**A table of bulk modulus, volume per atom and elastic constant C11 for crystals that contain silver**

Below are 7 crystals that contain silver. For each one the table gives the bulk modulus, volume per atom and elastic constant C11, as calculated with r2SCAN in VASP.

| crystal | bulk modulus (GPa) | volume per atom (Å³) | C11 (GPa) |
|---|---|---|---|
| MgAgF3 (cubic perovskite) | 95.6 | 11.879 | 174.1 |
| Sc2CuAgO4 (P-6m2) | 142.2 | 13.348 | 219.0 |
| MgCdAg2 (Heusler) | 81.3 | 18.317 | 90.0 |
| CuAgBi2O4 (P-6m2) | 104.0 | 17.847 | 132.5 |
| BeAg2SnS4 (I-42m) | 66.8 | 21.116 | 80.2 |
| Mg2InAgSe4 (I-42m) | 50.5 | 27.088 | 63.9 |
| GaAgTe2 (P-4m2) | 46.5 | 30.674 | 73.8 |

Crystals with a higher elastic constant C11 tend to have a smaller volume per atom, though there are exceptions. Exceptions exist. Take Sc2CuAgO4: its elastic constant C11, 219.0 GPa, is higher than that of MgAgF3, 174.1 GPa. Yet its volume per atom, 13.348 Å³, is larger than that of MgAgF3, 11.879 Å³.